The table lists the maximum zone-centre phonon frequency without LO shift and volume per atom of 8 crystals that contain selenium. The values were calculated with rev-vdW-DF2 in Quantum ESPRESSO.

| crystal | max. phonon at Γ, no LO shift (cm⁻¹) | volume per atom (Å³) |
|---|---|---|
| In2TeSe (P-6m2) | 203.0 | 33.09 |
| In2TeSe (R3m) | 202.4 | 32.99 |
| HgSe (zinc blende) | 115.3 | 30.08 |
| SnSe (P4/nmm) | 127.2 | 27.70 |
| HfSe2 (CdI2 type) | 215.3 | 24.93 |
| Ga2SeS (P-6m2) | 334.8 | 23.32 |
| MoTeSe (P6_3mc) | 315.2 | 22.93 |
| TiPtSe2S2 (Cm) | 402.2 | 20.28 |

Crystals with a higher maximum zone-centre phonon frequency without LO shift mostly have a smaller volume per atom. Compare In2TeSe (P-6m2) and HgSe. The maximum zone-centre phonon frequency without LO shift is 203.0 cm⁻¹ for In2TeSe (P-6m2) and 115.3 cm⁻¹ for HgSe. The volume per atom is 33.09 Å³ for In2TeSe (P-6m2) and 30.08 Å³ for HgSe. So In2TeSe (P-6m2) has the higher maximum zone-centre phonon frequency without LO shift but the larger volume per atom.

The table holds 3 crystals that contain tellurium. The mean volume per atom is 29.67 Å³ for these and 25.26 Å³ for the rest. The volume per atom ranges from 20.28 Å³ for TiPtSe2S2 to 33.09 Å³ for In2TeSe (P-6m2).